Calculated formation energy, lattice parameter a and density for crystals of space group P2/m that contain phosphorus

Below you will find 9 crystals of space group P2/m that contain phosphorus. Their formation energy, lattice parameter a and density were calculated with PET-OMat-S, and UPET was the program used. Unlike the other columns, the mean atomic mass comes from the formula alone, not from the calculations.

```
crystal	formation energy (eV/atom)	mean atomic mass (u)	a (Å)	density (g/cm³)
OsAsP	-0.319	98.71	5.331	10.12
LuScBiP	-1.066	114.97	6.849	7.97
NaScZn4P4	-0.538	45.34	6.565	4.15
TaNb2P3	-0.549	76.61	6.227	7.70
Nb6P5C	-0.605	60.36	6.225	6.36
FeNiP4	-0.460	39.74	4.902	5.04
GaAlP2	-0.324	39.66	6.730	3.09
BaCaMg4P4	-0.937	39.85	7.324	2.79
ZnGaHgP2	0.113	79.53	5.258	6.78
```

Among these crystals, BaCaMg4P4 has the largest lattice parameter a (7.324 Å). The smallest value, 4.902 Å, is found for FeNiP4. One trend stands out: when the formation energy is higher, the lattice parameter a is in most cases smaller. Not every pair follows it. Compare GaAlP2 and Nb6P5C: the formation energy of GaAlP2 is -0.324 eV/atom, that of Nb6P5C is -0.605 eV/atom, but for the lattice parameter a we find 6.730 Å for GaAlP2 and 6.225 Å for Nb6P5C, so the lattice parameter a of GaAlP2 is larger. For a further exception, take OsAsP and FeNiP4. You would expect OsAsP, with the higher formation energy of -0.319 eV/atom against -0.460 eV/atom, to follow the trend. Its lattice parameter a, however, is larger: 5.331 Å for OsAsP compared with 4.902 Å for FeNiP4.